Maximum gap near the Fermi level and defect formation energy of aluminium interstitials

For 10 aluminium interstitials, the maximum gap near the Fermi level and defect formation energy shown below come from calculations with PBE, run in GPAW.

| crystal | crystal structure | defect | max. gap near the Fermi level (eV) | defect formation energy (eV) |
|---|---|---|---|---|
| AlN | wurtzite | Al interstitial, cell of 49 atoms | 1.965 | 9.5 |
| Mg3Al2N4 | C2/c | Al interstitial, cell of 37 atoms | 1.831 | 5.9 |
| AlCl3 | R-3c | Al interstitial, cell of 33 atoms | 1.807 | 8.8 |
| CsAlO2 | Fd-3m | Al interstitial, cell of 33 atoms | 1.667 | 6.1 |
| AlAuC2N4 | C2/m | Al interstitial, cell of 25 atoms | 1.197 | 1.9 |
| AlSb | Cmc2_1 | Al interstitial, −1% biaxial strain in the (10-10) plane, cell of 33 atoms | 0.876 | 2.4 |
| AlGaS3 | C2/m | Al interstitial, cell of 31 atoms | 0.847 | 1.3 |
| Al2AsP | R3m | Al interstitial, cell of 29 atoms | 0.607 | 3.4 |
| Al3AsP2 | Cm | Al interstitial, cell of 25 atoms | 0.553 | 3.5 |
| Al2PN | P3m1 | Al interstitial, cell of 37 atoms | 0.348 | 1.8 |

Looking at defect formation energy alone, the Al interstitial in AlN leads with 9.5 eV, and the Al interstitial in AlGaS3 trails with 1.3 eV. By and large, the higher the defect formation energy, the larger the maximum gap near the Fermi level. The Al interstitial in Al3AsP2 and the Al interstitial in AlAuC2N4 go against this tendency. The Al interstitial in Al3AsP2 has the higher defect formation energy (3.5 eV against 1.9 eV), yet its maximum gap near the Fermi level is smaller than that of the Al interstitial in AlAuC2N4: 0.553 eV compared with 1.197 eV.

In these figures, the defects carry no charge, and atoms are exchanged with the pure elements.